Refractive index, band gap and birefringence for a set of crystals of three elements

Listed here are the refractive index, band gap and birefringence of 11 crystals of three elements, as obtained from LDA calculations run in Quantum ESPRESSO 7.5. Structural relaxation was done beforehand, with PBE. Mind that the mean atomic mass is not calculated here. It is fixed by the chemical formula.

<table>
<tr><th>crystal</th><th>structure</th><th>long-wavelength refractive index</th><th>mean atomic mass (u)</th><th>band gap (eV)</th><th>birefringence, extraordinary less ordinary index</th></tr>
<tr><td>KNO3</td><td>R3m</td><td>1.47</td><td>20</td><td>2.872</td><td>-0.20</td></tr>
<tr><td>MgZnO2</td><td>R-3m</td><td>2.04</td><td>30</td><td>2.378</td><td>-0.01</td></tr>
<tr><td>KZnF3</td><td>cubic perovskite</td><td>1.56</td><td>32</td><td>3.445</td><td>0.00</td></tr>
<tr><td>Li2HfN2</td><td>P-3m1</td><td>2.67</td><td>44</td><td>1.795</td><td>-0.55</td></tr>
<tr><td>BaTiO3</td><td>cubic perovskite</td><td>2.62</td><td>47</td><td>1.673</td><td>0.00</td></tr>
<tr><td>BaTiO3</td><td>R3m</td><td>2.36</td><td>47</td><td>2.539</td><td>-0.14</td></tr>
<tr><td>RbIO3</td><td>R3m</td><td>1.86</td><td>52</td><td>2.740</td><td>-0.13</td></tr>
<tr><td>BaBrF</td><td>P4/nmm</td><td>1.81</td><td>79</td><td>4.629</td><td>-0.03</td></tr>
<tr><td>YAuO2</td><td>P6_3/mmc</td><td>2.35</td><td>79</td><td>2.668</td><td>-0.09</td></tr>
<tr><td>Cs2PtBr6</td><td>Fm-3m</td><td>1.90</td><td>104</td><td>1.290</td><td>0.00</td></tr>
<tr><td>ZrPtGe</td><td>half-Heusler</td><td>4.26</td><td>120</td><td>1.188</td><td>0.00</td></tr>
</table>

- No crystal in the table exceeds the refractive index of ZrPtGe, which is 4.26, and none falls below that of KNO3, which is 1.47.
- In most cases, the crystals with a larger band gap are those with a lower refractive index.
- One exception is BaTiO3 (R3m). Its band gap is larger than that of Cs2PtBr6 (2.539 eV against 1.290 eV), and still its refractive index, at 2.36, is higher than that of Cs2PtBr6, at 1.90.
- BaBrF and KNO3 form a further exception. Of the two, BaBrF has the larger band gap, 4.629 eV versus 2.872 eV for KNO3. Its refractive index, however, is higher: 1.81 for BaBrF and 1.47 for KNO3.

A band gap from LDA is usually an underestimate of the measured one.